**Crystals with the zinc-blende structure: minimum direct gaps**

Listed below are the minimum direct gaps of 15 crystals with the zinc-blende structure, as calculated with HSE06 in VASP. Before these calculations, the crystal structures had been relaxed with r2SCAN. The mean atomic mass is not a result of the calculations. It follows directly from the chemical formula.

| crystal | mean atomic mass (u) | minimum direct gap (eV) |
|---|---|---|
| BeS | 21 | 6.8 |
| BeSe | 44 | 5.4 |
| GeC | 42 | 4.6 |
| BAs | 43 | 4.1 |
| MgSe | 52 | 3.6 |
| ZnS | 49 | 3.4 |
| GaP | 50 | 2.9 |
| AlAs | 51 | 2.9 |
| CuI | 95 | 2.6 |
| ZnTe | 96 | 2.2 |
| YSb | 105 | 2.2 |
| CdS | 72 | 2.1 |
| InP | 73 | 1.4 |
| GaAs | 72 | 1.4 |
| SiSn | 73 | 1.3 |

The largest minimum direct gap in the table belongs to BeS, at 6.8 eV, and the smallest to SiSn, at 1.3 eV. A larger minimum direct gap usually comes with a lower mean atomic mass in this table, with some exceptions. For CuI and GaAs the tendency is reversed: minimum direct gap 2.6 eV against 1.4 eV, mean atomic mass 95 u against 72 u, so CuI has the larger minimum direct gap but the higher mean atomic mass. Along BAs 4.1 eV, AlAs 2.9 eV, GaAs 1.4 eV, where one element moves down its group of the periodic table, the minimum direct gap goes down at every step.